The table lists the outward shift of the neighbours, maximum shift of a host atom and defect formation energy of 9 point defects in crystals that contain nitrogen, all calculated with r2SCAN in VASP 6.6.1.

| crystal | crystal structure | defect | mean outward shift of neighbours (Å) | max. shift of a host atom (Å) | defect formation energy (eV) |
|---|---|---|---|---|---|
| NbCr2MoN2 | P4mm | N vacancy (next to 1 Cr, 4 Mo and 1 Nb), cell of 23 atoms | −0.13 | 0.196 | 1.09 |
| Sr4MgZnN4 | Cmmm | Sr vacancy (site 2 of 2), cell of 29 atoms | 0.21 | 0.242 | 5.27 |
| ZrHfN2 | R-3m | Hf-on-Zr antisite, cell of 28 atoms | −0.05 | 0.051 | 0.07 |
| Nb2CN | R-3m | C vacancy, cell of 27 atoms | −0.04 | 0.067 | 1.20 |
| ZrTi2N3 | P-3m1 | Ti vacancy, cell of 23 atoms | 0.10 | 0.110 | 3.52 |
| Zr2HfTiN4 | Pmm2 | Zr vacancy (site 2 of 2), cell of 31 atoms | 0.03 | 0.098 | 2.86 |
| Zr4Ru2N | Fd-3m | Zr vacancy (6-fold site), cell of 27 atoms | −0.15 | 0.145 | 3.23 |
| Al2GaInN4 | Pm | Al vacancy (site 2 of 2), cell of 31 atoms | 0.29 | 0.347 | 9.04 |
| MgSiN2 | I-42d | Si-on-N antisite, cell of 32 atoms | 0.22 | 0.506 | 8.35 |

The table shows a tendency for the defect formation energy to rise along with the outward shift of the neighbours. An exception appears between the Hf-on-Zr antisite in ZrHfN2 (outward shift of the neighbours −0.05 Å, defect formation energy 0.07 eV) and the Zr vacancy in Zr4Ru2N (outward shift of the neighbours −0.15 Å, defect formation energy 3.23 eV). The outward shift of the neighbours is larger for the Hf-on-Zr antisite in ZrHfN2, but its defect formation energy is lower. Of all entries, the Al vacancy in Al2GaInN4 has the highest defect formation energy, 9.04 eV, and the Hf-on-Zr antisite in ZrHfN2 the lowest, 0.07 eV. Each defect is neutral, and its energy assumes atoms are exchanged with the pure elements.